This record gives calculated change in volume per atom and distance to the site's neighbours for 9 point defects in crystals that contain potassium. The calculations were run in SevenNet with SevenNet-0.

| crystal | crystal structure | defect | change in volume (%) | mean distance to neighbours (Å) |
|---|---|---|---|---|
| K4HgP2 | R-3m | Ba-doped, cell of 28 atoms | -0.53 | 3.6954 |
| K2BrCl | R-3m | S-doped, cell of 28 atoms | 2.72 | 3.1397 |
| K2AgAs | Cmcm | 12.5% Sn | 1.92 | 2.7156 |
| K2NaInP2 | C2/c | Mg-doped, cell of 24 atoms | -1.31 | 2.6762 |
| Rb2K2Br2O | Imm2 | 10% Ba | 1.87 | 2.2957 |
| K2PdCl6 | Fm-3m | 16.7% S | -3.66 | 2.2463 |
| K2TaNbO6 | Pmm2 | Zr-doped, cell of 40 atoms | 1.70 | 2.1233 |
| KNaMg2F6 | P4/mmm | 16.7% O | 2.27 | 2.0467 |
| KAlGeO4 | P31c | V-doped, cell of 42 atoms | 0.92 | 1.8037 |

The distance to the site's neighbours did not follow the change in volume per atom in any evident way. Of the entries, 3 contain oxygen. Their mean distance to the site's neighbours was 2.0742 Å, against 2.7533 Å for the others.